## Calculated values of formation energy, elastic constant C11 and maximum zone-centre phonon frequency without LO shift, crystals that contain copper

Values of formation energy, elastic constant C11 and maximum zone-centre phonon frequency without LO shift were calculated for 9 crystals that contain copper using SevenNet-l3i5 in SevenNet 0.13.0 and are tabulated here.

| crystal | structure | formation energy (eV/atom) | C11 (GPa) | max. phonon at Γ, no LO shift (cm⁻¹) |
|---|---|---|---|---|
| ZnCdCu2O4 | P4/mmm | -0.68 | 198.89 | 561.84 |
| NaCu3O2 | R-3m | -0.65 | 56.57 | 545.44 |
| AlInCu2S4 | P-3m1 | -0.52 | 76.39 | 428.83 |
| Al6CoCu2Ag | P3m1 | -0.25 | 163.94 | 344.92 |
| Co5CuRu | P-6m2 | 0.06 | 301.81 | 316.24 |
| AlInCu2Te4 | I-4 | -0.32 | 62.06 | 279.52 |
| CuRu3 | R-3m | 0.17 | 407.15 | 255.67 |
| Cu3Ag2 | R-3m | 0.09 | 173.11 | 247.01 |
| Cu2AgAuSn4 | P3m1 | -0.05 | 82.81 | 184.46 |

- Crystals with a higher maximum zone-centre phonon frequency without LO shift tend to have a lower formation energy, though not without exception.
- Compare CuRu3 and Cu2AgAuSn4: the maximum zone-centre phonon frequency without LO shift is 255.67 cm⁻¹ for CuRu3 and 184.46 cm⁻¹ for Cu2AgAuSn4, so CuRu3 has the higher maximum zone-centre phonon frequency without LO shift. Its formation energy is nevertheless higher, at 0.17 eV/atom against -0.05 eV/atom.
- ZnCdCu2O4 shows the highest maximum zone-centre phonon frequency without LO shift in the table (561.84 cm⁻¹). The lowest maximum zone-centre phonon frequency without LO shift belongs to Cu2AgAuSn4 (184.46 cm⁻¹).
- A mean maximum zone-centre phonon frequency without LO shift of 258.80 cm⁻¹ is found for the 3 crystals that contain silver. The other crystals average 397.92 cm⁻¹.

Calculations of this kind do not show whether all of these crystals can be made. Some of them exist only on paper.